## Point defects in crystals that contain oxygen compared by change in volume per atom, gap between filled and empty levels and substitution energy

Calculations with PBEsol in the unnamed code provided the change in volume per atom, gap between filled and empty levels and substitution energy of 8 point defects in crystals that contain oxygen, which are summarized in the table below.

```
crystal	crystal structure	defect	change in volume (%)	gap between filled and empty levels (eV)	substitution energy (eV)
MgCr2O4	I4_1/amd	Cl-doped, cell of 28 atoms	3.6	0.000	4.31
CaV2O5	Pmmn	S-doped, cell of 32 atoms	3.0	0.028	3.06
BaScIO2	Cmcm	Te-doped, cell of 30 atoms	0.3	0.023	2.38
GaBiTeO6	P312	Ge-doped, cell of 54 atoms	0.7	0.000	1.66
HfGeO4	I4_1/a	F-doped, cell of 24 atoms	2.5	0.000	1.47
LiLa2FeO6	R-3	Sc-doped, cell of 40 atoms	-0.1	0.709	1.33
Ga2O3	C2/m	F-doped, cell of 30 atoms	2.5	0.000	0.79
In2Ag3BiO6	C2/m	Al-doped, cell of 36 atoms	-3.1	1.857	-3.09
```

At the upper end of the change in volume per atom column stands Cl-doped MgCr2O4 with 3.6 %. At the lower end stands Al-doped In2Ag3BiO6 with −3.1 %. When the crystals are compared pairwise, the one with the higher substitution energy mostly has the larger change in volume per atom too. Not every pair follows the rule. For Te-doped BaScIO2 the substitution energy is 2.38 eV and for F-doped Ga2O3 it is 0.79 eV, yet the change in volume per atom of Te-doped BaScIO2 (0.3 %) is smaller than that of F-doped Ga2O3 (2.5 %).